We have now calculated the net spin moments per atom for 6 crystals that contain iron, using PBEsol in GPAW 26.7.0, and the results are collected in the table. The mean atomic mass is not a calculated result. It follows directly from the formula. Whether all of these crystals can be made is not something these calculations tell us, and some are known only on paper.

\begin{tabular}{lrr}
\hline
crystal & net moment per atom (μB) & mean atomic mass (u) \\
\hline
CrFeRh4Ge2 (R-3m) & 0.962 & 83.1 \\
FePd (P3m1) & 1.565 & 81.1 \\
MnFeSi4 (I422) & 0.302 & 37.2 \\
BaFe2PbO6 (P4/mmm) & 0.720 & 55.2 \\
Fe2CoNiB4 (Pm) & 0.133 & 34.1 \\
FeCo (C2/m) & 2.140 & 57.4 \\
\hline
\end{tabular}

As a rough rule here, the larger the net spin moment per atom, the higher the mean atomic mass. Compare FeCo with CrFeRh4Ge2. The net spin moment per atom is larger for FeCo (2.140 μB against 0.962 μB), but the mean atomic mass of FeCo is lower (57.4 u against 83.1 u). None of the other crystals reaches the net spin moment per atom of FeCo, which is 2.140 μB, and none goes below that of Fe2CoNiB4, which is 0.133 μB.